Crystals of space group I-4m2 that contain arsenic: lattice parameter a, minimum optical phonon frequency, maximum zone-centre phonon frequency without LO shift and band gap

The 7 crystals of space group I-4m2 that contain arsenic in the table below were treated with PBE+D3 in CP2K 2026.2, and their calculated lattice parameter a, minimum optical phonon frequency, maximum zone-centre phonon frequency without LO shift and band gap are listed.

| crystal | a (Å) | min. optical phonon at Γ (cm⁻¹) | max. phonon at Γ, no LO shift (cm⁻¹) | band gap (eV) |
|---|---|---|---|---|
| Ga3As2N | 3.7860 | 85.7 | 433 | 0.0 |
| AlGa2BiAs2 | 4.2098 | 75.5 | 344 | 0.0 |
| Al3Sb2As | 4.2719 | 63.5 | 352 | 1.0 |
| AlGa2As2P | 3.9891 | 57.1 | 387 | 1.2 |
| Ga3SbAs2 | 4.1727 | 34.6 | 254 | 0.0 |
| Al2GaAs2P | 3.9914 | −37.9 | 416 | 1.3 |
| Ga3As2P | 3.9931 | −74.2 | 344 | 0.6 |

Broadly speaking, the lattice parameter a and the maximum zone-centre phonon frequency without LO shift move in opposite directions: where the former is larger, the latter is usually lower. Al3Sb2As and Ga3SbAs2 depart from this pattern: with 4.2719 Å against 4.1727 Å, Al3Sb2As has the larger lattice parameter a, yet its maximum zone-centre phonon frequency without LO shift of 352 cm⁻¹ is higher than the 254 cm⁻¹ found for Ga3SbAs2. Measured band gaps are usually larger than those calculated with PBE+D3. By convention, imaginary phonon frequencies are reported here as negative numbers, and their appearance signals that the structure is not stable in this form.